This entry recorded the distance to the site's neighbours and change in volume per atom of 14 point defects in crystals that contain copper. All values were calculated at the SevenNet-l3i5 level with SevenNet 0.13.0.

```
crystal    crystal structure                      defect  mean distance to neighbours (Å)  change in volume (%)
GaCuO2              P6_3/mmc                    12.5% Zn                            2.096                   0.6
AlInCu2O4               C2/m                    12.5% Cl                            2.516                   5.9
SrCaCu2O4             I4/mmm                    12.5% Au                            2.048                   2.1
Cu2PS4                 I-42m  Se-doped, cell of 56 atoms                            2.272                   0.5
Al4CuPt               P4/mmm  Ag-doped, cell of 24 atoms                            2.687                   1.6
InCuO2              P6_3/mmc  Cd-doped, cell of 32 atoms                            2.319                   0.9
MgCu2            cubic Laves  Ag-doped, cell of 24 atoms                            2.592                   2.2
Al4CuRh                 I422  Li-doped, cell of 24 atoms                            2.618                   0.5
CuO                 P4_2/mmc   N-doped, cell of 32 atoms                            1.913                  -0.3
Al2CuO4               spinel  Ge-doped, cell of 28 atoms                            1.937                   1.7
CuAg                  P4/nmm                    6.25% Cd                            2.797                   2.1
BaCuSi2P3             P2_1/m  Ag-doped, cell of 42 atoms                            2.540                   0.9
Cu3Sn               P6_3/mmc  Mn-doped, cell of 24 atoms                            2.732                   0.4
ZnCuO2                  P3m1                      25% Bi                            2.247                   8.3
```

No clear relation between the distance to the site's neighbours and the change in volume per atom appeared in this table. Although the distance to the site's neighbours of AlInCu2O4 with 12.5% Cl (2.516 Å) was close to that of Ag-doped BaCuSi2P3 (2.540 Å), the change in volume per atom differed markedly between them, 5.9 % against 0.9 %. ZnCuO2 with 25% Bi showed the largest change in volume per atom in the table (8.3 %), while the smallest change in volume per atom, -0.3 %, was found for N-doped CuO.